Films with (0001) faces compared by surface energy and mean nearest-neighbour distance

We calculated the surface energy and mean nearest-neighbour distance of 10 films with (0001) faces with PBEsol. The calculations used VASP 6.6.1. The table gives the results.

```
crystal        crystal structure    film  surface energy (J/m²)  mean nearest-neighbour distance (Å)
Cd(0001)                     hcp   7.9 Å                    0.4                                 3.01
YOF(0001)                   R-3m  12.5 Å                    1.1                                 2.29
Zr3C2(0001)                 R-3c  10.7 Å                    1.2                                 2.25
Li2MgPb(0001)           P6_3/mmc  13.0 Å                    0.3                                 2.83
Zr(0001)                  P6/mmm   8.3 Å                    2.2                                 2.95
Lu(0001)                     hcp  13.4 Å                    1.3                                 3.32
Mo2As2O(0001)               R-3m  18.9 Å                    0.7                                 2.10
TaSiGe(0001)              P3_212   8.9 Å                    2.3                                 2.59
Rh(0001)                     hcp   8.8 Å                    2.4                                 2.63
K3Sb(0001)              P6_3/mmc  21.4 Å                    0.2                                 3.52
```

The highest surface energy in the table belongs to Rh(0001) (2.4 J/m²). The lowest surface energy belongs to K3Sb(0001) (0.2 J/m²). Mean nearest-neighbour distance and surface energy vary without a clear pattern across the table.